The table lists the calculated change in volume per atom and density of states near the Fermi level of 7 point defects in crystals that contain germanium. All values were obtained with GFN1-xTB in tblite.

| crystal | crystal structure | defect | change in volume (%) | DOS within 0.4 eV of the Fermi level (states/eV per atom) |
|---|---|---|---|---|
| Ge | diamond | 12.5% Al | 2.4 | 0.4 |
| Si2Ge5Sn | P3m1 | Tl-doped, cell of 32 atoms | 0.6 | 0.1 |
| Ge3C2 | Cm | 25% B | 2.2 | 0.1 |
| Si7Ge | R-3m | 25% As, +0.8% biaxial strain in the (0001) plane | 0.1 | 0.7 |
| Si4GeSnC4 | R3m | 8.33% B | 1.2 | 0.1 |
| Si3GeC6 | Cm | 8.33% Ga | 1.6 | 0.2 |
| Si5Ge2C | R3m | As-doped, cell of 32 atoms | -0.7 | 0.2 |

Ordering the crystals by change in volume per atom gives no recognisable order in the density of states near the Fermi level. The change in volume per atom is largest for Ge with 12.5% Al, at 2.4 %, and smallest for As-doped Si5Ge2C, at -0.7 %.